Here we look at 6 crystals that contain sulfur. For each one, the table gives the formation energy and band gap, calculated with PBE using VASP 6.6.1.

```
crystal      structure  formation energy (eV/atom)  band gap (eV)
NaCu4S3O          P3m1                       -0.39           0.00
ScInFeS4          Imma                       -0.91           0.00
In2Pt10CS         Pmmm                        0.02           0.00
Ba2CuS3            P-6                       -1.10           0.00
TaSO              Cmmm                       -1.67           0.00
Cs2Rb2Se3S3         Cm                       -0.82           1.01
```

The formation energy runs from -1.67 eV/atom for TaSO up to 0.02 eV/atom for In2Pt10CS. If you compare the band gap with the formation energy, no clear pattern shows up in this table.